## Table of work function and surface energy for films with (110) faces

We calculated the work function and surface energy of 17 films with (110) faces with LDA, using the unnamed code. The table collects the results.

```
crystal,crystal structure,film,work function (eV),surface energy (J/m²)
Au(110),fcc,17.2 Å,5.45,1.4
NiCu(110),P4/mmm,3.4 Å,5.33,2.5
RuSi(110),CsCl type,10.2 Å,5.24,2.0
FeSi(110),CsCl type,17.4 Å,5.21,2.1
NiCu2(110),fluorite,11.3 Å,5.16,1.7
Pt2SiGe(110),Pmc2_1,9.3 Å,5.03,1.2
Al2CoNi(110),P4/mmm,11.9 Å,5.01,2.1
NiPtSi2(110),Pmc2_1,8.8 Å,4.96,1.7
Fe3CoB2(110),Fmm2,5.3 Å,4.81,3.4
Ni3Sn2Sb2(110),C2/m,11.3 Å,4.59,1.1
PbS(110),rock salt,18.8 Å,4.45,0.6
TiAg(110),P4/nmm,6.0 Å,4.36,2.0
MnZnS2(110),P4/mmm,9.8 Å,4.33,0.5
Ti2Ag(110),I4/mmm,4.0 Å,4.12,2.0
Ta2Nb4C3(110),C2/m,5.9 Å,3.89,3.4
ThS(110),rock salt,6.0 Å,3.31,1.5
LaNiSi(110),I4_1md,4.4 Å,3.20,1.4
```

TiAg(110) (work function 4.36 eV) and MnZnS2(110) (work function 4.33 eV) are nearly level in work function. In surface energy they differ clearly, 2.0 J/m² against 0.5 J/m². Between the work function and the surface energy there is no clear pattern here. Of the crystals here, 3 contain sulfur. The surface energy averages 0.9 J/m² among them and 2.0 J/m² among the rest.